Calculations with PBE in GPAW 26.7.0 were made for 11 crystals of space group R3m that contain carbon, and the mean nearest-neighbour distance and formation energy obtained from them are listed below. No calculation was needed for the mean atomic mass, which was obtained from the formula of each crystal.

```
crystal,mean atomic mass (u),mean nearest-neighbour distance (Å),formation energy (eV/atom)
HfWCN,97.09,2.208,-0.6698
SiGePbC,79.98,2.134,0.5736
GePbC2,75.96,1.854,0.9390
HfMoCN,75.11,2.204,-0.7403
SiPbC2,64.83,1.984,0.8149
HfCrCN,64.13,2.159,-0.7262
TiTaC2,63.21,2.063,-0.1992
ZnGeSeC,57.25,2.139,0.1993
ZrVC,51.39,2.132,-0.4692
Ti7NbC4,39.67,2.109,-0.6730
VBC2,21.44,1.740,0.4029
```

Crystals with a larger mean nearest-neighbour distance tended to have a lower formation energy. One exception was SiGePbC: its mean nearest-neighbour distance was larger than that of TiTaC2 (2.134 Å against 2.063 Å), yet its formation energy, 0.5736 eV/atom, was higher than the −0.1992 eV/atom of TiTaC2. A further exception was ZnGeSeC. Its mean nearest-neighbour distance (2.139 Å) was larger than that of Ti7NbC4 (2.109 Å), yet its formation energy (0.1993 eV/atom) was higher than the −0.6730 eV/atom found for Ti7NbC4. For SiGePbC and ZrVC, the mean nearest-neighbour distance was almost the same (2.134 Å and 2.132 Å), while the formation energy was not (0.5736 eV/atom and −0.4692 eV/atom).

Whether every one of these crystals could be made was not settled by such calculations. Some were known only on paper.